## Electron affinity and minimum direct gap for films with (11-20) faces that contain nitrogen

We calculated the electron affinity and minimum direct gap of 8 films with (11-20) faces that contain nitrogen. The method was RPBE, and the program was SIESTA 5.4.2. The results are in the table. A prior relaxation with PBEsol supplied the crystal structures.

```json
[
  {"crystal": "Al5AsP2N2(11-20)", "crystal structure": "R3m", "film": "7.1 Å", "electron affinity (eV)": 3.64, "minimum direct gap (eV)": 1.52},
  {"crystal": "ZnSiN2(11-20)", "crystal structure": "R-3m", "film": "5.6 Å", "electron affinity (eV)": 3.50, "minimum direct gap (eV)": 1.45},
  {"crystal": "Y2AlInN4(11-20)", "crystal structure": "P3m1", "film": "9.0 Å", "electron affinity (eV)": 2.09, "minimum direct gap (eV)": 1.25},
  {"crystal": "MgGeN2(11-20)", "crystal structure": "P3m1", "film": "6.4 Å", "electron affinity (eV)": 3.56, "minimum direct gap (eV)": 1.14},
  {"crystal": "GaInN2(11-20)", "crystal structure": "P3m1", "film": "8.4 Å", "electron affinity (eV)": 4.18, "minimum direct gap (eV)": 0.89},
  {"crystal": "In4AsP2N(11-20)", "crystal structure": "R3m", "film": "6.1 Å", "electron affinity (eV)": 4.11, "minimum direct gap (eV)": 0.73},
  {"crystal": "ZnSnN2(11-20)", "crystal structure": "P3m1", "film": "6.8 Å", "electron affinity (eV)": 4.64, "minimum direct gap (eV)": 0.26},
  {"crystal": "ScGaInN3(11-20)", "crystal structure": "P3m1", "film": "9.5 Å", "electron affinity (eV)": 3.94, "minimum direct gap (eV)": 0.20}
]
```

The largest minimum direct gap belonged to Al5AsP2N2(11-20). It came to 1.52 eV. The smallest belonged to ScGaInN3(11-20), at 0.20 eV. A larger electron affinity generally went with a smaller minimum direct gap. This was a tendency, not a strict rule. The tendency failed for Al5AsP2N2(11-20) and Y2AlInN4(11-20). Al5AsP2N2(11-20) had a larger electron affinity (3.64 eV against 2.09 eV). But its minimum direct gap of 1.52 eV was larger than the 1.25 eV of Y2AlInN4(11-20).